Using LDA in GPAW, we computed the net spin moment per atom, degree of spin polarisation near the Fermi level and density of states near the Fermi level of 7 crystals of three elements. The table summarizes what came out. The structures used here were first relaxed with rVV10. The tabulated values were then calculated on those fixed structures.

```
crystal	structure	net moment per atom (μB)	degree of spin polarisation (%)	DOS within 0.2 eV of the Fermi level (states/eV per atom)
ReSn2S6	P-3m1	0.1	27	0.36
In3Co2Au3	P3m1	0.4	35	0.69
CrGa2S4	P-3m1	0.5	48	0.56
VSnS4	P-3m1	0.2	89	0.42
V2Ge2Te5	P-3m1	0.5	96	0.91
ScVBr6	P-31m	0.2	100	0.78
CdFeBr4	C2/m	0.7	100	0.97
```

Splitting the table by whether the crystals contain vanadium gives a mean degree of spin polarisation near the Fermi level of 95 % for those 3 crystals and 52 % for the rest. In most rows, a higher degree of spin polarisation near the Fermi level is paired with a higher density of states near the Fermi level. Treat this as a tendency, not a rule. A counterexample: VSnS4 (degree of spin polarisation near the Fermi level 89 %, density of states near the Fermi level 0.42 states/eV per atom) and In3Co2Au3 (degree of spin polarisation near the Fermi level 35 %, density of states near the Fermi level 0.69 states/eV per atom). The degree of spin polarisation near the Fermi level of VSnS4 is higher, yet its density of states near the Fermi level is lower.